## Crystals that contain chromium: minimum optical phonon frequency and elastic constant C11

For each of 18 crystals that contain chromium, the table shows the minimum optical phonon frequency and elastic constant C11. These figures were computed with SevenNet-0, using SevenNet.

```
crystal,structure,min. optical phonon at Γ (cm⁻¹),C11 (GPa)
SrCaCr2O4,I4/mmm,-150,250.7
CrW2MoN4,P-3m1,-139,547.0
Zr3CrN4,Pm-3m,-131,527.9
Cr4C3N,Pm-3m,-111,379.1
Cr2MoN3,P-3m1,-38,338.9
Ti2Cr2SiC3,P3m1,20,59.9
CrW2MoN4,P3m1,33,427.4
CrAu3,Cu3Au type,33,141.1
Ta3NbCr2C6,P3,78,269.1
ZnCrInFe,P4mm,87,84.5
Cr2NiS4,spinel,94,113.5
CrPdSb2,P-3m1,102,107.4
TiVCr2C2,P4mm,102,424.2
TiCr2MoC2,P4mm,107,398.2
ZrCrCN,R3m,110,260.8
TiTaCr2C2,P4mm,111,341.6
CrNi4,I4/m,174,265.6
TiCrC,P3m1,235,263.7
```

The minimum optical phonon frequency and the elastic constant C11 show no clear relation in this table. Read a negative frequency in the table as an imaginary one. Its presence means this form of the structure is not stable.